The table below lists the maximum gap near the Fermi level, defect formation energy and maximum shift of a host atom of 13 point defects in crystals that contain iodine, all of which were calculated with PBE+D3(BJ) in VASP.

| crystal | crystal structure | defect | max. gap near the Fermi level (eV) | defect formation energy (eV) | max. shift of a host atom (Å) |
|---|---|---|---|---|---|
| BiTeI | P3m1 | I-on-Te antisite, cell of 27 atoms | 1.2 | 0.2 | 0.1 |
| SrI2 | fluorite | Sr vacancy, cell of 23 atoms | 3.0 | 6.6 | 0.1 |
| Ag4I3Cl | P3m1 | Ag vacancy (site 1 of 4), cell of 31 atoms | 1.1 | 0.7 | 0.2 |
| MgI2 | CdI2 type | Mg-on-I antisite, cell of 27 atoms | 2.2 | 8.5 | 0.7 |
| LaIO | P4/nmm | H interstitial, cell of 25 atoms | 3.1 | 2.8 | 0.2 |
| MgPb3I8 | P2/m | H interstitial, cell of 25 atoms | 1.4 | 2.0 | 0.2 |
| ZnI2O6 | P3 | Li interstitial, cell of 28 atoms | 2.9 | -1.8 | 2.0 |
| SbSeI | Pnma | I interstitial, cell of 25 atoms | 0.2 | 2.2 | 1.6 |
| MgHgI4 | P2_1/m | Mg vacancy, cell of 23 atoms | 1.5 | 4.0 | 1.7 |
| InAgI4 | P2/m | H interstitial, cell of 25 atoms | 1.1 | 1.0 | 0.5 |
| MgPbI4 | P-3m1 | Pb vacancy, cell of 23 atoms | 2.5 | 3.1 | 0.2 |
| LiAuI4 | P2_1/c | I vacancy (2-fold site), cell of 23 atoms | 1.7 | 1.5 | 0.3 |
| Sb2SeSI2 | Pmn2_1 | S-on-Sb antisite (3-fold site), cell of 24 atoms | 0.5 | 1.9 | 0.3 |

Comparing the maximum gap near the Fermi level with the maximum shift of a host atom, we find no consistent pattern in these data. All defects considered are neutral, with energies given for atoms exchanged with the pure elements.